Below are the minimum optical phonon frequency and mean nearest-neighbour distance for 12 crystals of three elements, calculated with SevenNet-l3i5 as implemented in SevenNet.

| crystal | structure | min. optical phonon at Γ (cm⁻¹) | mean nearest-neighbour distance (Å) |
|---|---|---|---|
| Au12Pb3Sb | Fmm2 | 16.9 | 2.856 |
| Pd3Bi2Te2 | R-3m | -42.1 | 2.788 |
| NbAlW2 | Heusler | 131.6 | 2.767 |
| Y2Br3N | Ibam | -44.4 | 2.595 |
| Mg2PBr | P3m1 | 67.7 | 2.575 |
| CoCu4Ag | Pm | 53.3 | 2.532 |
| Li2PdSe2 | Immm | 43.8 | 2.500 |
| Si2Ge3Sn | Imm2 | 73.9 | 2.461 |
| Na3AsS4 | P-43m | 41.6 | 2.438 |
| ZnSn2O3 | P-3m1 | -114.9 | 2.370 |
| TiBiO3 | cubic perovskite | -124.9 | 2.138 |
| TiMoC | P3m1 | 215.1 | 2.103 |

There is no obvious connection between the mean nearest-neighbour distance and the minimum optical phonon frequency across these crystals. In the phonon table, any negative frequency should be read as an imaginary one. An imaginary frequency means the structure is not stable in this form.